### Density, formation energy and band gap in a set of crystals of space group P6_3mc that contain oxygen

The table lists 13 crystals of space group P6_3mc that contain oxygen with their density, formation energy and band gap, calculated with PBEsol in VASP 6.6.1. The formula alone fixes the mean atomic mass, so this column is not a calculated result.

```
crystal  density (g/cm³)  formation energy (eV/atom)  mean atomic mass (u)  band gap (eV)
Mg6SiO8             2.41                      -2.213                 20.13           0.59
AlGaCO              4.90                      -0.782                 31.18           0.71
Mg2CdO3             4.35                      -2.109                 34.84           1.05
SnSiO4              2.60                      -2.042                 35.13           2.95
MgCu4O5             5.28                      -0.898                 35.85           0.00
AlInCO              5.73                      -0.668                 42.45           0.28
CdCo2O3             6.13                      -0.701                 46.38           0.00
CdCu2O3             6.29                      -0.577                 47.92           0.00
BaMnO3              5.89                      -2.348                 48.05           0.00
AlBiO4              3.22                      -1.396                 49.99           0.76
SiSn6O8             5.36                      -1.649                 57.89           1.63
SrReO3              7.50                      -1.954                 64.37           0.00
AlTlCO              8.08                      -0.195                 64.84           0.00
```

One element descends its group in the series AlGaCO 0.71 eV, AlInCO 0.28 eV, AlTlCO 0.00 eV, and the band gap becomes smaller at each step. Crystals with a larger band gap mostly have a lower density. The tendency does not hold for SiSn6O8 and Mg6SiO8. Although SiSn6O8 has the larger band gap, 1.63 eV compared with 0.59 eV, its density of 5.36 g/cm³ is higher than the 2.41 g/cm³ of Mg6SiO8. The 3 crystals that contain silicon have a mean band gap of 1.72 eV, the others one of 0.28 eV.

A band gap from PBEsol is typically smaller than the measured one.